We report here the maximum zone-centre phonon frequency without LO shift and volume per atom of 10 crystals of four elements. Each value comes from a PBEsol calculation run in VASP.

| crystal | max. phonon at Γ, no LO shift (cm⁻¹) | volume per atom (Å³) |
|---|---|---|
| CsRbIBr (P4/mmm) | 84.14 | 48.84 |
| K4Ag2BiAs (Amm2) | 211.88 | 31.91 |
| KNaAl2Te4 (I422) | 335.01 | 29.64 |
| MgZn2CdS4 (R3m) | 378.25 | 21.39 |
| Ca6SiSnO2 (P4/mmm) | 365.64 | 21.05 |
| GaB2SbAs2 (I-4m2) | 619.44 | 17.92 |
| LuNbPb2O6 (Fm-3m) | 843.31 | 13.95 |
| La2ScAlO6 (R-3) | 721.67 | 11.90 |
| SiGe2PbO8 (Cmmm) | 804.36 | 10.07 |
| TiMo3CN3 (P3m1) | 696.49 | 9.83 |

Of all entries, TiMo3CN3 shows the smallest volume per atom, 9.83 Å³, and CsRbIBr the largest, 48.84 Å³. There is a general tendency for the volume per atom to be smaller in crystals whose maximum zone-centre phonon frequency without LO shift is higher. Against this trend, LuNbPb2O6 has a higher maximum zone-centre phonon frequency without LO shift than TiMo3CN3 (843.31 cm⁻¹ versus 696.49 cm⁻¹), and still the volume per atom of LuNbPb2O6 is larger: 13.95 Å³ against 9.83 Å³. The 4 crystals that contain oxygen have a mean volume per atom of 14.24 Å³, the others one of 26.59 Å³.